Calculated values of minimum direct gap and effective hole mass for crystals of two elements

Using PBE in GPAW, we calculated the minimum direct gap and effective hole mass of 8 crystals of two elements, which the table below summarizes. Mean atomic masses are obtained from the formula and are not results of the calculations.

```
crystal     structure  minimum direct gap (eV)  hole mass (mₑ)  mean atomic mass (u)
NaBr        CsCl type                      3.5            1.04                 51.45
GaN       zinc blende                      1.6            0.33                 41.87
Si7Ge           P-43m                      0.4            0.20                 33.65
Li2Te    antifluorite                      3.1            0.47                 47.16
TeO2       P2_12_12_1                      3.1            3.47                 53.20
K2Se5      P2_12_12_1                      1.1            1.54                 67.58
HfS2            Fd-3m                      0.7            0.49                 80.87
HgSe           P3_221                      1.0            2.28                139.78
```

The effective hole mass spans from 0.20 mₑ for Si7Ge to 3.47 mₑ for TeO2. Crystals with a larger effective hole mass tend to have a higher mean atomic mass as well. TeO2 departs from this trend. Its effective hole mass is larger than that of HfS2 (3.47 mₑ against 0.49 mₑ), yet its mean atomic mass is lower (53.20 u against 80.87 u).